This table gives calculated values, not measured ones: the distance to the site's neighbours and change in volume per atom of 10 point defects in crystals that contain silicon, obtained with GFN1-xTB in tblite.

| crystal | crystal structure | defect | mean distance to neighbours (Å) | change in volume (%) |
|---|---|---|---|---|
| SiGeSn2 | R3m | In-doped, cell of 28 atoms | 2.660 | −0.6 |
| Si2Sn | P-3m1 | As-doped, cell of 24 atoms | 2.621 | −0.6 |
| SiGe6Sn5 | P31m | As-doped, cell of 36 atoms | 2.619 | 0.0 |
| Si3Ge3Sn2 | Cm | 25% As | 2.569 | −2.0 |
| SiGe2Sn | Pmm2 | 25% P | 2.567 | −0.4 |
| Si7Ge3 | Imm2 | 14.3% Ga | 2.551 | 3.7 |
| Si5Sn3 | P3m1 | 20% Al | 2.542 | 3.0 |
| SiGe2 | C2/m | Ga-doped, +0.5% biaxial strain in the (001) plane, cell of 36 atoms | 2.515 | 0.4 |
| Si3C | P-4m2 | Ga-doped, +1.2% biaxial strain in the (001) plane, cell of 32 atoms | 2.441 | 1.0 |
| Si2Ge | P-3m1 | C-doped, cell of 24 atoms | 2.125 | −4.9 |

We find no clear link between the change in volume per atom and the distance to the site's neighbours in this set. The 6 crystals that contain tin have a mean distance to the site's neighbours of 2.596 Å, the others a mean of 2.408 Å. The distance to the site's neighbours ranges from 2.125 Å for C-doped Si2Ge to 2.660 Å for In-doped SiGeSn2.